The table gives calculated density of states near the Fermi level and change in volume per atom for 11 point defects in crystals that contain aluminium. The calculations were done in VASP at the TPSS level.

| crystal | crystal structure | defect | DOS within 0.4 eV of the Fermi level (states/eV per atom) | change in volume (%) |
|---|---|---|---|---|
| Ti6Al16Pt7 | Fm-3m | Sn-doped, cell of 29 atoms | 0.37 | 1.9 |
| AlNi | CsCl type | Bi-doped, cell of 32 atoms | 0.38 | 5.8 |
| Al3CoNiRu | P3m1 | 25% Pd | 0.47 | 0.7 |
| HfNb3Al2C2 | P3m1 | 12.5% Ga | 0.35 | 0.0 |
| Al4Co3Ir | P4/mmm | 16.7% Mn | 0.50 | 0.5 |
| Ti4AlSi3 | I4/mmm | 25% Ta | 0.56 | 2.2 |
| Al5Ni2 | R-3m | Ge-doped, cell of 28 atoms | 0.39 | 0.4 |
| AlNiCuMo | P4mm | 25% Ag | 0.59 | 3.2 |
| ZnAl4Pd | R-3m | In-doped, cell of 24 atoms | 0.31 | 3.3 |
| Ta2AlMoN2 | P4mm | S-doped, cell of 24 atoms | 0.46 | 4.0 |
| Al2BiP | R-3m | 12.5% Hf, −1.2% biaxial strain in the (0001) plane | 0.47 | 0.3 |

For these crystals, the change in volume per atom does not follow the density of states near the Fermi level in any obvious way. Of all the crystals in the table, Bi-doped AlNi has the largest change in volume per atom (5.8 %) and HfNb3Al2C2 with 12.5% Ga the smallest (0.0 %).